### Point defects in crystals that contain silicon: maximum atomic orbital moment and maximum atomic spin moment

Below are the maximum atomic orbital moment and maximum atomic spin moment of 9 point defects in crystals that contain silicon. The values are results of PBEsol+SOC calculations carried out with VASP. All structures used here had previously been relaxed with HSE06.

<table>
<tr><th>crystal</th><th>crystal structure</th><th>defect</th><th>max. orbital moment of an atom (μB)</th><th>max. spin moment of an atom (μB)</th></tr>
<tr><td>Si3N4</td><td>P31c</td><td>Mn-doped, cell of 56 atoms</td><td>0.026</td><td>2.603</td></tr>
<tr><td>CdSiP2</td><td>I-42d</td><td>Ti-doped, cell of 40 atoms</td><td>0.022</td><td>1.246</td></tr>
<tr><td>Cu2SiS3</td><td>Cc</td><td>25% V</td><td>0.016</td><td>1.083</td></tr>
<tr><td>SiN2</td><td>Pa-3</td><td>Co-doped, cell of 48 atoms</td><td>0.003</td><td>0.643</td></tr>
<tr><td>Y2Si2O7</td><td>C2/m</td><td>B-doped, cell of 33 atoms</td><td>0.003</td><td>0.529</td></tr>
<tr><td>SiGe4SnN8</td><td>I-4</td><td>Ge vacancy, cell of 27 atoms</td><td>0.002</td><td>0.520</td></tr>
<tr><td>Si3Sn3N8</td><td>C2</td><td>Sn vacancy (site 2 of 2), cell of 27 atoms</td><td>0.003</td><td>0.513</td></tr>
<tr><td>Si2N2O</td><td>Cmc2_1</td><td>Ir-doped, cell of 60 atoms</td><td>0.017</td><td>0.496</td></tr>
<tr><td>SiO2</td><td>I-42d</td><td>25% Bi</td><td>0.002</td><td>0.269</td></tr>
</table>

Crystals with a larger maximum atomic spin moment mostly also have a larger maximum atomic orbital moment. Co-doped SiN2 has a larger maximum atomic spin moment than Ir-doped Si2N2O (0.643 μB against 0.496 μB), but its maximum atomic orbital moment is smaller (0.003 μB against 0.017 μB).

The maximum atomic spin moment is largest for Mn-doped Si3N4 (2.603 μB) and smallest for SiO2 with 25% Bi (0.269 μB). Of the crystals in the table, 3 contain oxygen. Their mean maximum atomic spin moment is 0.431 μB, while that of the others is 1.101 μB.